## Crystals of two elements and their calculated minimum optical phonon frequency and mean nearest-neighbour distance

Here we collect 12 crystals of two elements together with their minimum optical phonon frequency and mean nearest-neighbour distance. Every value was calculated with PW91, using SIESTA.

```
crystal           min. optical phonon at Γ (cm⁻¹)  mean nearest-neighbour distance (Å)
Na3As (P6_3/mmc)                              −49                                 2.97
Sr3In (Fm-3m)                                  58                                 3.71
Mg3Sb2 (P-3m1)                                 70                                 2.91
Na3As (Fm-3m)                                  75                                 3.11
GeO2 (rutile)                                  92                                 1.92
Mg3As2 (P-3m1)                                100                                 2.70
Al2Pt (I4/mmm)                                159                                 2.61
ZrN (NiAs type)                               173                                 2.31
IrO2 (Pa-3)                                   184                                 2.01
Ti2O3 (R-3c)                                  202                                 2.02
ScN (P6_3/mmc)                                220                                 2.15
RuSi2 (fluorite)                              226                                 2.47
```

Crystals with a higher minimum optical phonon frequency mostly have a smaller mean nearest-neighbour distance. RuSi2 and GeO2 go against this. Although RuSi2 has the higher minimum optical phonon frequency of the two (226 cm⁻¹ and 92 cm⁻¹), its mean nearest-neighbour distance of 2.47 Å is larger than the 1.92 Å of GeO2. The 3 crystals that contain arsenic have a mean minimum optical phonon frequency of 42 cm⁻¹, the others one of 154 cm⁻¹. Newcomers sometimes take the negative values in a phonon table at face value. They are imaginary frequencies, and they tell us that the structure cannot be stable in this form.